## Calculated density of states near the Fermi level and lattice parameter a of crystals with the antifluorite structure

Data: density of states near the Fermi level and lattice parameter a of 6 crystals with the antifluorite structure, each value calculated in Quantum ESPRESSO 7.5 with AM05.

```
crystal  DOS within 0.2 eV of the Fermi level (states/eV per atom)  a (Å)
In2Au                                                         0.35   6.53
Ir2Sb                                                         0.32   5.99
Al2Pt                                                         0.39   5.90
Al2Au                                                         0.30   6.00
Ga2Au                                                         0.31   6.08
Ir2P                                                          0.30   5.52
```

Series with one element going down a group: Al2Au 0.30 states/eV per atom, Ga2Au 0.31 states/eV per atom, In2Au 0.35 states/eV per atom. The density of states near the Fermi level rises throughout. In this table, the lattice parameter a and the density of states near the Fermi level show no clear relation.